# Table of outward shift of the neighbours, defect formation energy and density of states near the Fermi level for point defects in crystals that contain zinc

Here are 11 point defects in crystals that contain zinc with their outward shift of the neighbours, defect formation energy and density of states near the Fermi level. The values were calculated with PBE, using VASP 6.6.1.

```
crystal,crystal structure,defect,mean outward shift of neighbours (Å),defect formation energy (eV),DOS within 0.4 eV of the Fermi level (states/eV per atom)
Mn2ZnSe4,spinel,"Zn vacancy, cell of 27 atoms",0.0,0.90,0.44
MgZn2,cubic Laves,"Zn-on-Mg antisite, cell of 24 atoms",0.0,0.84,0.30
ZnPt5P,P4/mmm,"Zn-on-Pt antisite (12-fold site), cell of 28 atoms",0.0,-0.47,0.30
ZnNi,P4/mmm,"Ni-on-Zn antisite, +3% biaxial strain in the (001) plane, cell of 32 atoms",0.0,1.06,0.52
ZnRuB4,Pmm2,"Ru vacancy, cell of 23 atoms",0.0,3.36,0.36
Li2Zn,R3m,"Li vacancy (site 2 of 2), cell of 26 atoms",0.0,0.56,0.39
ZnSnN2,P-6m2,"N vacancy (next to 3 Sn and 2 Zn), cell of 31 atoms",0.0,-0.13,0.16
ZnAl6,R-3m,"Al vacancy (site 2 of 3), cell of 27 atoms",0.0,0.83,0.40
ZnAg3,Cmmm,"Ag vacancy (next to 10 Ag and 2 Zn), cell of 31 atoms",0.0,0.62,0.27
ZnInAg6,P4/mmm,"Zn-on-In antisite, cell of 32 atoms",-0.1,0.06,0.30
ZnSnBi2,R3m,"Sn-on-Bi antisite (next to 1 Sn and 3 Zn), cell of 28 atoms",-0.1,0.31,0.25
```

There is a tendency for a higher density of states near the Fermi level to go with a higher defect formation energy. It is a tendency, not a strict rule. Compare the Zn-on-Pt antisite in ZnPt5P with the Sn-on-Bi antisite in ZnSnBi2: the density of states near the Fermi level is 0.30 states/eV per atom for the Zn-on-Pt antisite in ZnPt5P and 0.25 states/eV per atom for the Sn-on-Bi antisite in ZnSnBi2, so the Zn-on-Pt antisite in ZnPt5P has the higher density of states near the Fermi level. Even so, its defect formation energy of -0.47 eV is lower than the 0.31 eV of the Sn-on-Bi antisite in ZnSnBi2. The density of states near the Fermi level ranges from 0.16 states/eV per atom for the N vacancy in ZnSnN2 up to 0.52 states/eV per atom for the Ni-on-Zn antisite in ZnNi.